Films that contain oxygen: calculated electron affinity, minimum direct gap and ionisation energy

For 7 films that contain oxygen, the electron affinity, minimum direct gap and ionisation energy were calculated with PBEsol using Quantum ESPRESSO and are given below. The geometries were taken from an earlier relaxation with r2SCAN.

| crystal | crystal structure | film | electron affinity (eV) | minimum direct gap (eV) | ionisation energy (eV) |
|---|---|---|---|---|---|
| Li2O(111) | antifluorite | 13.2 Å | 0.9 | 3.06 | 3.97 |
| NaCNO(11-20) | R3m | 8.6 Å | 1.6 | 4.54 | 6.13 |
| Al2O3(100) | C2/m | 11.6 Å | 2.5 | 4.56 | 6.92 |
| NaNO2(110) | Imm2 | 15.2 Å | 3.3 | 2.39 | 5.67 |
| TiO2(010) | Pbcn | 11.2 Å | 4.5 | 2.63 | 7.11 |
| SiO2(110) | C222_1 | 13.2 Å | 4.5 | 1.79 | 6.33 |
| HfSiO4(010) | Cmmm | 6.6 Å | 5.1 | 2.18 | 7.28 |

In general, the ionisation energy is higher where the electron affinity is larger. The tendency fails for NaNO2(110) and NaCNO(11-20). Although NaNO2(110) has the larger electron affinity, 3.3 eV against 1.6 eV, its ionisation energy of 5.67 eV is lower than the 6.13 eV of NaCNO(11-20). Of the crystals listed, HfSiO4(010) has the highest ionisation energy (7.28 eV) and Li2O(111) the lowest (3.97 eV).